### Minimum direct gaps of crystals that contain yttrium

Below are 13 crystals that contain yttrium. We calculated their minimum direct gaps with LDA, using CP2K. The crystal structures were relaxed beforehand with another method, PBEsol. The mean atomic mass is not a calculated result. It follows from the formula.

\begin{tabular}{lrrr}
\hline
crystal & structure & mean atomic mass (u) & minimum direct gap (eV) \\
\hline
Y6NiI10 & P-1 & 109.5 & 0.4 \\
Y5InN6 & C2/m & 53.6 & 1.0 \\
YScIn2N4 & R-3m & 52.4 & 1.9 \\
Y6AlInN8 & P-42m & 49.2 & 0.6 \\
La2YAlO6 & P4/mmm & 49.0 & 1.6 \\
YSc2In2N5 & R3m & 47.8 & 1.6 \\
YSc3Ga3In2N9 & P31m & 43.8 & 1.9 \\
Na5YSe2S2 & P2\_1 & 42.6 & 2.5 \\
Y3ScO6 & P-3m1 & 40.8 & 3.3 \\
YScN2 & R3m & 40.5 & 2.1 \\
YScO3 & R3c & 36.4 & 4.5 \\
NaYGe2O6 & P4/mmm & 35.3 & 1.8 \\
YAl3O6 & R3 & 26.6 & 5.0 \\
\hline
\end{tabular}

Crystals with a larger minimum direct gap tend to have a lower mean atomic mass. Compare Na5YSe2S2 (minimum direct gap 2.5 eV, mean atomic mass 42.6 u) with NaYGe2O6 (minimum direct gap 1.8 eV, mean atomic mass 35.3 u). Na5YSe2S2 has the larger minimum direct gap, yet the higher mean atomic mass. There is a further exception. YScIn2N4 has a larger minimum direct gap than YSc2In2N5, 1.9 eV against 1.6 eV. Its mean atomic mass, however, is higher. The values are 52.4 u for YScIn2N4 and 47.8 u for YSc2In2N5.